**Crystals of space group Cm that contain sulfur and their computed band gap, density, volume per atom and formation energy**

The table below lists band gap, density, volume per atom and formation energy for 12 crystals of space group Cm that contain sulfur, all calculated with r2SCAN in VASP 6.6.1.

| crystal | band gap (eV) | density (g/cm³) | volume per atom (Å³) | formation energy (eV/atom) |
|---|---|---|---|---|
| K2Na2H4Se3S | 3.141 | 2.4 | 22.567 | -0.7664 |
| Mg4Te3S | 2.454 | 3.5 | 30.570 | -1.1674 |
| Ga4Te2SeS3 | 2.341 | 4.4 | 26.760 | -0.6808 |
| Zn3Cd2SeS4 | 1.862 | 4.7 | 22.359 | -0.8730 |
| Cu6SeS5 | 0.000 | 5.0 | 17.166 | -0.2824 |
| Cd4TeS3 | 0.838 | 5.0 | 27.701 | -0.7036 |
| Sn2Sb2Te3S2 | 0.234 | 5.4 | 31.846 | -0.1809 |
| Pb2Sb2Te3S2 | 0.319 | 6.0 | 33.888 | -0.2816 |
| Cu4Hg2GePbSe2S6 | 0.000 | 6.1 | 21.852 | -0.3110 |
| ZnCd2Hg3Te3S3 | 0.000 | 6.5 | 29.377 | -0.3856 |
| Nb5Se3S | 0.000 | 7.3 | 18.464 | -0.8566 |
| Zr3Hf3SN6O2 | 1.639 | 8.3 | 12.692 | -2.2144 |

For most of these crystals, a larger band gap goes along with a lower density. The tendency does not hold for Zr3Hf3SN6O2 compared with Cu6SeS5. Although the band gap of Zr3Hf3SN6O2 is larger, at 1.639 eV against 0.000 eV, its density of 8.3 g/cm³ is higher than the 5.0 g/cm³ of Cu6SeS5.